Table of elastic constant C33 and elastic constant C44 for crystals of space group R3m

All values of elastic constant C33 and elastic constant C44 in this table come from PBE calculations performed with the unnamed plane-wave code on 8 crystals of space group R3m.

```
crystal      C33 (GPa)  C44 (GPa)
MnCdTe2          58.12      10.91
Cd3Hg2Se2S3      79.79      13.47
GaInBiP          88.56      20.28
Al2Ga2Sb3As      99.83      26.38
V2MnCoBi2       178.84      49.87
GaBP2           266.40      71.86
AlInO3          301.53     100.94
SiGe4SnN8       457.19     140.52
```

At the upper end of the range of elastic constant C44 lies SiGe4SnN8 with 140.52 GPa, and at the lower end MnCdTe2 with 10.91 GPa. Here, elastic constant C33 and elastic constant C44 put the crystals in the same sequence, with no entry out of place.